Calculations with vdW-DF-C09 in SIESTA 5.4.2 gave the formation energy and volume per atom of 11 crystals of space group I-4m2. The table below shows the results.

\begin{tabular}{lrr}
\hline
crystal & formation energy (eV/atom) & volume per atom (Å³) \\
\hline
GeSb2Se4 & -0.18 & 26.4 \\
Zn3TeSe2 & -0.47 & 25.0 \\
In2BAsP2 & 0.10 & 21.3 \\
BaMnIrAs2 & -0.60 & 20.6 \\
NbFeO4 & -2.15 & 12.3 \\
Si4SnC5 & 0.04 & 11.6 \\
TaWO4 & -2.46 & 11.1 \\
NbWO4 & -2.43 & 11.1 \\
InSi2SbO8 & -2.02 & 11.1 \\
TiWO4 & -2.67 & 10.8 \\
VWO4 & -2.37 & 10.2 \\
\hline
\end{tabular}

The table shows a tendency. The higher the formation energy, the larger the volume per atom, in most cases. In2BAsP2 and GeSb2Se4 are an exception. In2BAsP2 has the higher formation energy (0.10 eV/atom against -0.18 eV/atom). Yet its volume per atom is smaller, at 21.3 Å³ against 26.4 Å³. The formation energy of Si4SnC5, 0.04 eV/atom, is higher than the -0.47 eV/atom of Zn3TeSe2. Even so, the volume per atom of Si4SnC5 is smaller, at 11.6 Å³ compared with 25.0 Å³ for Zn3TeSe2. This is also an exception. The volume per atom ranges from 10.2 Å³ for VWO4 to 26.4 Å³ for GeSb2Se4.